Density of states near the Fermi level, work function and surface energy of films with (110) faces

This section reports the density of states near the Fermi level, work function and surface energy of 16 films with (110) faces. The values were computed at the LDA level using GPAW 26.7.0.

| crystal | crystal structure | film | DOS within 0.2 eV of the Fermi level (states/eV per atom) | work function (eV) | surface energy (J/m²) |
|---|---|---|---|---|---|
| Hf2Cu(110) | I4/mmm | 4.4 Å | 1.337 | 4.237 | 2.124 |
| TiMo(110) | C2/m | 9.8 Å | 1.209 | 3.988 | 2.760 |
| InCoCuAu(110) | F-43m | 4.3 Å | 1.151 | 4.793 | 1.353 |
| TiNbGa2(110) | Pmmm | 11.4 Å | 0.898 | 4.776 | 1.880 |
| CoOsSb4(110) | P2/m | 8.5 Å | 0.686 | 4.833 | 1.159 |
| TiRu(110) | CsCl type | 10.7 Å | 0.677 | 4.758 | 2.973 |
| TiTaSi4(110) | F222 | 6.2 Å | 0.675 | 4.466 | 2.830 |
| MnGa(110) | P4/mmm | 9.4 Å | 0.660 | 4.673 | 1.876 |
| TiMoSi4(110) | F222 | 6.0 Å | 0.622 | 4.485 | 2.719 |
| TaMo4(110) | I4/m | 14.9 Å | 0.605 | 4.123 | 3.566 |
| CoNiSiGe(110) | P4mm | 8.9 Å | 0.590 | 5.055 | 1.332 |
| AlCo(110) | CsCl type | 9.9 Å | 0.568 | 5.115 | 2.523 |
| TiWSi4(110) | F222 | 8.0 Å | 0.510 | 4.526 | 2.723 |
| AlRe2B2(110) | Cmmm | 11.7 Å | 0.491 | 5.119 | 3.192 |
| ZrN(110) | rock salt | 6.4 Å | 0.462 | 3.263 | 3.162 |
| LuPtBi(110) | half-Heusler | 6.9 Å | 0.341 | 4.125 | 1.318 |

The density of states near the Fermi level ranges from 0.341 states/eV per atom for LuPtBi(110) to 1.337 states/eV per atom for Hf2Cu(110). The surface energy and the density of states near the Fermi level appear to vary independently of each other within this set. With surface energies of 2.760 J/m² and 2.723 J/m², TiMo(110) and TiWSi4(110) are close in surface energy. In density of states near the Fermi level they are far apart, at 1.209 states/eV per atom and 0.510 states/eV per atom.